This table gives calculated longitudinal speed of sound and shear modulus for 13 crystals of space group Amm2. The method is PET-OMat-S, and the calculations were done in UPET. The mean atomic mass comes from the formula alone, not from the calculations. Such calculations leave open whether every one of these crystals can be made. Some of them exist only on paper.

| crystal | mean atomic mass (u) | longitudinal speed of sound (km/s) | shear modulus (GPa) |
|---|---|---|---|
| Al3NiCuPt | 66 | 5.151 | 50.5 |
| In4SbAs3 | 101 | 3.731 | 22.3 |
| Ti2TaNi2PdGe3 | 80 | 5.303 | 67.8 |
| VW2CN2 | 76 | 6.987 | 206.0 |
| Zn3GaNi3Pb | 81 | 3.673 | 26.5 |
| Fe2NiCu4Pt | 77 | 4.721 | 54.7 |
| Mn3FeCo4B4 | 42 | 6.920 | 126.3 |
| Ti2TaNiPd2Ge3 | 85 | 5.060 | 57.8 |
| FeNiCu5Pt | 78 | 4.701 | 55.8 |
| MgZnCd2Se4 | 79 | 3.857 | 18.3 |
| CoPd5Ge3 | 90 | 4.525 | 39.9 |
| Co3Pd2RuSi3 | 64 | 5.984 | 77.2 |
| ZrTa5NiGe2 | 133 | 4.705 | 78.5 |

As a rule here, the longitudinal speed of sound is higher in crystals whose shear modulus is higher. Compare ZrTa5NiGe2 with Al3NiCuPt. With 78.5 GPa against 50.5 GPa, ZrTa5NiGe2 has the higher shear modulus. Its longitudinal speed of sound, however, is lower, at 4.705 km/s against 5.151 km/s.